### Table of volume per atom, shear modulus, Poisson's ratio and formation energy for crystals of space group Cm that contain tellurium

For each of 10 crystals of space group Cm that contain tellurium, the volume per atom, shear modulus, Poisson's ratio and formation energy were calculated with PET-MAD-S 1.6 using UPET 0.3.1 and are given in the table below.

| crystal | volume per atom (Å³) | shear modulus (GPa) | Poisson's ratio | formation energy (eV/atom) |
|---|---|---|---|---|
| Ir3Te2Se4 | 21.148 | 49.84 | 0.277 | -0.38 |
| AlGa2Cd3Sb3Te3 | 32.031 | 20.46 | 0.290 | -0.38 |
| Zn4TeSe3 | 24.189 | 27.29 | 0.291 | -0.78 |
| Zn4TeS3 | 21.727 | 30.20 | 0.300 | -0.85 |
| Mg4Te3S | 30.602 | 12.87 | 0.352 | -1.19 |
| Al2GaAu3Te6 | 30.733 | 14.52 | 0.364 | -0.26 |
| Cd4TeS3 | 27.579 | 14.46 | 0.373 | -0.73 |
| Hg4TeS3 | 28.306 | 12.59 | 0.378 | -0.19 |
| Cd5PbTeSe5 | 30.828 | 7.18 | 0.399 | -0.66 |
| Ag3Te2C3SN3 | 27.138 | 5.01 | 0.402 | 0.30 |

- The extremes of Poisson's ratio are 0.402 for Ag3Te2C3SN3 and 0.277 for Ir3Te2Se4.
- Sorting by shear modulus shows a tendency: a higher shear modulus is usually paired with a lower Poisson's ratio.
- One exception is Zn4TeS3 against AlGa2Cd3Sb3Te3: Zn4TeS3 has the higher shear modulus (30.20 GPa against 20.46 GPa), yet its Poisson's ratio is higher (0.300 against 0.290).
- The series Zn4TeS3 0.300, Cd4TeS3 0.373, Hg4TeS3 0.378 replaces one element by the next one down its group. The Poisson's ratio increases at every step.